Let's start with the table. It has 15 crystals of space group P4/mmm, and the minimum direct gap and mean nearest-neighbour distance for each come from calculations with PBEsol in VASP 6.6.1.

| crystal | minimum direct gap (eV) | mean nearest-neighbour distance (Å) |
|---|---|---|
| Mg6SbPN2 | 1.2 | 2.282 |
| K2NiCl4 | 0.7 | 2.461 |
| LaBi2ClO4 | 1.5 | 2.415 |
| Hf3SnO8 | 1.8 | 2.179 |
| Ti2SiPbO6 | 1.5 | 2.095 |
| K3TaNb2O9 | 2.0 | 2.157 |
| RbKMg2F6 | 7.4 | 2.169 |
| Rb2ClF | 4.8 | 3.100 |
| La2ScAlSe6 | 0.7 | 2.651 |
| RbMg4As2P | 1.2 | 2.764 |
| LaSc2S4Cl | 0.7 | 2.528 |
| ScAlN2 | 0.6 | 2.147 |
| ZrGe2SnO6 | 1.6 | 2.177 |
| MgSc2GeO6 | 1.9 | 1.954 |
| ScAgF4 | 2.4 | 2.161 |

Knowing the minimum direct gap of a crystal in this table doesn't really tell you much about its mean nearest-neighbour distance. The 3 crystals that contain fluorine have a mean minimum direct gap of 4.9 eV, and the rest have one of 1.3 eV.